**Films that contain oxygen: minimum direct gap and ionisation energy**

Table 1 lists the minimum direct gap and ionisation energy of 10 films that contain oxygen, calculated at the r2SCAN level with the unnamed code.

| crystal | crystal structure | film | minimum direct gap (eV) | ionisation energy (eV) |
|---|---|---|---|---|
| Si6SO11(10-11) | – | 14 Å, S at the surface | 1.6 | 6.696 |
| SrSnO3(001) | Pnma | 5.7 Å | 2.5 | 5.225 |
| RbReO4(001) | I4_1/a | 16.2 Å | 4.7 | 7.845 |
| ThZrTiO6(010) | Cm | 5.8 Å | 3.7 | 6.281 |
| Mg2ZnCdO4(11-20) | P3m1 | 8.3 Å | 1.9 | 5.700 |
| GaHO2(010) | Pnma | 7.4 Å | 3.2 | 6.916 |
| Si6SeO11(10-11) | – | 14 Å, Se at the surface | 1.7 | 6.320 |
| SiO2(10-11) | – | 14 Å, O at the surface | 2.8 | 7.080 |
| Li3AlGa2O6(010) | Cm | 13.8 Å | 2.2 | 6.117 |
| SnO2(101) | rutile | 5.3 Å | 1.4 | 7.583 |

At 7.845 eV, the ionisation energy of RbReO4(001) is the highest in the table. That of SrSnO3(001), 5.225 eV, is the lowest. For these crystals, knowing the ionisation energy gives little indication of the minimum direct gap. Although their ionisation energies are almost equal, 6.281 eV for ThZrTiO6(010) and 6.320 eV for Si6SeO11(10-11), the minimum direct gaps differ markedly: 3.7 eV against 1.7 eV.